## Calculated density and volume per atom of crystals that contain carbon

Table 1 gives calculated values of density and volume per atom for 8 crystals that contain carbon. The calculations used PBEsol and were run in VASP 6.6.1. Mean atomic masses are fixed by the composition. They do not depend on the calculations.

```
crystal            mean atomic mass (u)  density (g/cm³)  volume per atom (Å³)
Si7Sn3C2 (Cm)                     48.06            4.440                17.975
Si2GeSnPbC3 (Cm)                  61.34            6.477                15.727
TaC (P3m1)                        96.48           11.667                13.731
TaNb2Si3C6 (P3m1)                 43.59            5.968                12.128
TiTa5C6 (C2/m)                    85.39           13.112                10.814
Mn3CuC (Pm-3m)                    48.07            7.431                10.742
Ti5C2N3 (R-3m)                    30.54            5.313                 9.545
CoCO3 (R-3c)                      23.79            4.393                 8.991
```

TiTa5C6 shows the highest density in the table, with 13.112 g/cm³. CoCO3 lies at the other end, with 4.393 g/cm³. In most cases, a higher mean atomic mass goes with a higher density. A counterexample is found in Si7Sn3C2 and TaNb2Si3C6. With 48.06 u against 43.59 u, Si7Sn3C2 has the higher mean atomic mass. With 4.440 g/cm³ against 5.968 g/cm³, its density is still lower than that of TaNb2Si3C6. The lower density of Si7Sn3C2 follows from the room its atoms occupy. Its volume per atom is 17.975 Å³, against 12.128 Å³ for TaNb2Si3C6. The heavier atoms of Si7Sn3C2 do not offset this. Crystals that contain tantalum number 3 in this table. Their mean density is 10.249 g/cm³, compared with 5.611 g/cm³ for the others.